Crystals of space group P2_1/m: Young's modulus, bulk modulus and mean nearest-neighbour distance

Each row of the table is one of 7 crystals of space group P2_1/m. The columns give the Young's modulus, bulk modulus and mean nearest-neighbour distance. All entries were obtained with PET-OMat-S+D3(BJ) in UPET 0.3.1.

| crystal | Young's modulus (GPa) | bulk modulus (GPa) | mean nearest-neighbour distance (Å) |
|---|---|---|---|
| WMoSe3S | 85.5 | 54 | 2.47 |
| HfS3 | 66.2 | 43 | 2.33 |
| In3BiS6 | 53.2 | 40 | 2.56 |
| InBiSe3 | 45.7 | 35 | 2.77 |
| CdSCl | 39.5 | 51 | 2.51 |
| GaIn3Se4 | 39.2 | 29 | 2.59 |
| CdHgBr2Cl2 | 17.1 | 18 | 2.71 |

The mean nearest-neighbour distance ranges from 2.33 Å for HfS3 to 2.77 Å for InBiSe3. Crystals with a higher bulk modulus mostly have a smaller mean nearest-neighbour distance. Compare WMoSe3S with HfS3. WMoSe3S has the higher bulk modulus of the two, 54 GPa against 43 GPa. Its mean nearest-neighbour distance is still larger, 2.47 Å against 2.33 Å. This pair is an exception.